### Calculated volume per atom and lattice parameter c for crystals of space group P-3c1

The table below lists the volume per atom and lattice parameter c of 6 crystals of space group P-3c1, all calculated with PET-MAD-S 1.6 in UPET.

| crystal | volume per atom (Å³) | c (Å) |
|---|---|---|
| Mg4V2O9 | 9.9 | 13.605 |
| Mg4As2O9 | 9.8 | 13.526 |
| Mg4Bi2O9 | 11.5 | 14.235 |
| Mg4Sb2O9 | 10.8 | 13.974 |
| Mg4Ta2O9 | 10.7 | 14.000 |
| Ta2Zn4O9 | 10.9 | 14.111 |

The volumes per atom range from 9.8 Å³ for Mg4As2O9 to 11.5 Å³ for Mg4Bi2O9. A larger lattice parameter c usually goes with a larger volume per atom in this table. Mg4Ta2O9 and Mg4Sb2O9 run counter to this tendency. Mg4Ta2O9 has the larger lattice parameter c of the two, 14.000 Å against 13.974 Å, but a smaller volume per atom, 10.7 Å³ against 10.8 Å³. The volume per atom rises monotonically along Mg4As2O9 9.8 Å³, Mg4Sb2O9 10.8 Å³, Mg4Bi2O9 11.5 Å³, in which only one element changes down the group.